### Calculated band gap on the k-point mesh and maximum atomic spin moment for crystals of space group C2/m

Here are 10 crystals of space group C2/m together with their band gap on the k-point mesh and maximum atomic spin moment. These values are calculated, not measured: the method is r2SCAN, and the program is VASP 6.6.1. The atomic positions and cell shapes were taken from a relaxation with PBE+U. Zero stands for any gap under 0.1 eV. One column is different: the mean atomic mass is simply taken from the formula of each crystal.

| crystal | mean atomic mass (u) | gap on the k-point mesh (eV) | max. spin moment of an atom (μB) |
|---|---|---|---|
| Mn2FeBi3O9 | 62.4 | 0.00 | 4.10 |
| Cs2Ni2O3F2 | 52.1 | 0.82 | 1.80 |
| Cr2TlCoO6 | 46.3 | 0.91 | 2.80 |
| Mn2Co3RuO8 | 36.8 | 0.00 | 3.79 |
| Li4Co3BiO8 | 33.8 | 0.00 | 2.87 |
| Ti2MnAgF11 | 31.2 | 1.69 | 4.62 |
| BaVN2O8 | 28.7 | 0.81 | 1.04 |
| Mg3VNi3O8 | 28.5 | 0.59 | 1.67 |
| Na3LiFe4O8 | 26.7 | 1.07 | 4.10 |
| NaTi2VF11 | 25.2 | 0.35 | 2.48 |

Plotting maximum atomic spin moment against mean atomic mass for this table would show a scatter without a clear trend.